The table below lists minimum optical phonon frequency, lattice parameter b and lattice parameter a for 7 crystals of space group P2/m, calculated with LDA in VASP 6.6.1.

```
crystal	min. optical phonon at Γ (cm⁻¹)	b (Å)	a (Å)
YAlIn2N4	-98	3.2607	5.5202
CuSbI4	28	4.0891	6.6581
CuSbBr4	42	3.8546	6.1974
CuSbCl4	55	3.7005	5.8835
ZrHf3O8	81	3.1918	4.7873
CoOsSb4	97	3.2425	5.7411
ZrGe3O8	132	2.9606	4.4906
```

Among these crystals the minimum optical phonon frequency is highest for ZrGe3O8 (132 cm⁻¹) and lowest for YAlIn2N4 (-98 cm⁻¹). In general, the lattice parameter b is smaller where the minimum optical phonon frequency is higher. One departure from this concerns CuSbBr4 and YAlIn2N4. Although the minimum optical phonon frequency of CuSbBr4 is higher, at 42 cm⁻¹ against -98 cm⁻¹, its lattice parameter b is larger, at 3.8546 Å against 3.2607 Å. The minimum optical phonon frequency drops at each step of the series CuSbCl4 55 cm⁻¹, CuSbBr4 42 cm⁻¹, CuSbI4 28 cm⁻¹, in which one element descends its group. Any negative value among the phonon frequencies below stands for an imaginary frequency. It follows that the structure is not stable in this arrangement.